Density of states near the Fermi level, net spin moment per atom and degree of spin polarisation near the Fermi level in a set of crystals that contain cobalt

The following table gives the density of states near the Fermi level, net spin moment per atom and degree of spin polarisation near the Fermi level for 16 crystals that contain cobalt. The values are results of r2SCAN calculations run in VASP 6.6.1. The crystal structures had been relaxed with PBE beforehand. Mean atomic masses are also listed. They follow from the formula of each crystal rather than from the calculations.

| crystal | DOS within 0.2 eV of the Fermi level (states/eV per atom) | net moment per atom (μB) | mean atomic mass (u) | degree of spin polarisation (%) |
|---|---|---|---|---|
| BaCoCO2 (P4/mmm) | 0.5 | 0.09 | 48.05 | 47 |
| Co4N (Pm-3m) | 1.0 | 1.35 | 49.95 | 80 |
| Fe3CoNi2 (C2/m) | 0.8 | 1.92 | 57.31 | 67 |
| Fe3Co2Ni (P4/mmm) | 0.8 | 2.24 | 57.35 | 67 |
| FeCoNi (I4mm) | 0.8 | 1.79 | 57.82 | 69 |
| FeCo2Ni (P4mm) | 0.7 | 1.78 | 58.10 | 61 |
| FeCo3 (Pmm2) | 1.1 | 2.00 | 58.16 | 75 |
| CoCu (P4/nmm) | 0.6 | 0.90 | 61.24 | 48 |
| MnCoNiPd (Pmmm) | 0.5 | 1.68 | 69.75 | 49 |
| Co2NiRh (Pmm2) | 0.8 | 1.37 | 69.87 | 58 |
| Co3Pd (Cu3Au type) | 0.8 | 1.52 | 70.80 | 63 |
| Co2Pd (I4/mmm) | 0.8 | 1.38 | 74.76 | 68 |
| CoNiCuSn (P2_1/m) | 0.6 | 0.44 | 74.97 | 31 |
| AlCoNiPt (P4mm) | 0.9 | 0.41 | 84.92 | 45 |
| Co2NiIr (Pmm2) | 0.8 | 1.27 | 92.19 | 37 |
| FeCoPt (I4mm) | 0.6 | 1.77 | 103.29 | 55 |

The net spin moment per atom and the degree of spin polarisation near the Fermi level show a broad tendency to go together. Crystals with a larger net spin moment per atom mostly also have a higher degree of spin polarisation near the Fermi level. Against this tendency, FeCo2Ni has a larger net spin moment per atom than Co4N (1.78 μB and 1.35 μB) but a lower degree of spin polarisation near the Fermi level (61 % and 80 %). Another case of this kind concerns FeCoPt and Co2Pd. The net spin moment per atom of FeCoPt, at 1.77 μB, is larger than the 1.38 μB found for Co2Pd. Nevertheless, its degree of spin polarisation near the Fermi level is lower, with 55 % compared with 68 %. The crystals Co4N and CoNiCuSn mark the two ends of the range in degree of spin polarisation near the Fermi level, with 80 % and 31 %, respectively.